### Selenium vacancies and their computed gap between filled and empty levels and maximum shift of a host atom

The values of gap between filled and empty levels and maximum shift of a host atom below were calculated, not measured. They cover 8 selenium vacancies and were obtained with PBEsol in VASP 6.6.1.

```
crystal,crystal structure,defect,gap between filled and empty levels (eV),max. shift of a host atom (Å)
Zn2SeS,R3m,"Se vacancy (site 2 of 2), cell of 31 atoms",1.223,0.7
Zn4CdSe5,R3m,"Se vacancy (site 4 of 5), cell of 29 atoms",0.967,0.7
Ga2In4Se5S,–,"Se vacancy (site 4 of 5), sheet, cell of 35 atoms",0.884,0.4
Cd3HgSe4,R3m,"Se vacancy (site 1 of 4), cell of 31 atoms",0.458,0.8
Pt2SnSe3S3,–,"Se vacancy (site 3 of 3), sheet, cell of 26 atoms",0.404,0.2
Pb5Se2S3,R-3m,"Se vacancy, cell of 29 atoms",0.163,0.1
Pb4SeS3,Pm-3m,"Se vacancy, cell of 31 atoms",0.000,0.1
Sn2TeSe,R-3m,"Se vacancy, cell of 27 atoms",0.000,0.3
```

The maximum shift of a host atom and the gap between filled and empty levels tend to rise together. One exception involves the Se vacancy in Cd3HgSe4 and the Se vacancy in Zn2SeS. Of the two, the Se vacancy in Cd3HgSe4 has the larger maximum shift of a host atom, 0.8 Å to 0.7 Å. Its gap between filled and empty levels, at 0.458 eV, is smaller than the 1.223 eV of the Se vacancy in Zn2SeS. For the 5 crystals that contain sulfur, the mean maximum shift of a host atom is 0.3 Å. For the rest it is 0.6 Å.